## Table of films with (10-10) faces with their band gap, electron affinity and ionisation energy

For 10 films with (10-10) faces, the table gives the band gap, electron affinity and ionisation energy that LAK calculations in VASP yield. We use crystal structures that PBE relaxed beforehand.

```
crystal	crystal structure	film	band gap (eV)	electron affinity (eV)	ionisation energy (eV)
InSb(10-10)	wurtzite	12.1 Å	0.8	3.88	4.70
AlP(10-10)	wurtzite	16.8 Å	2.5	3.62	6.09
Mg3Te2S(10-10)	–	12 Å, S at the surface	3.1	2.90	5.99
LuF3(10-10)	P-3m1	13.4 Å	7.4	2.08	9.52
LiMgP(10-10)	P-62m	17.0 Å	1.0	3.03	4.02
GaN(10-10)	wurtzite	11.2 Å	2.0	3.95	5.95
Pb6SeS5(10-10)	P-3m1	11.1 Å	1.2	3.83	5.05
ZnS(10-10)	wurtzite	10.0 Å	3.0	3.37	6.38
SiC(10-10)	P6_3mc	10.7 Å, H-capped	3.4	1.87	5.26
AlN(10-10)	wurtzite	10.8 Å	3.1	2.79	5.87
```

The electron affinity ranges from 1.87 eV for SiC(10-10) to 3.95 eV for GaN(10-10). The band gap and the electron affinity tend to move in opposite directions: a larger band gap usually comes with a smaller electron affinity. AlP(10-10) runs against this tendency: its band gap is larger than that of LiMgP(10-10) (2.5 eV against 1.0 eV), yet its electron affinity is larger (3.62 eV against 3.03 eV).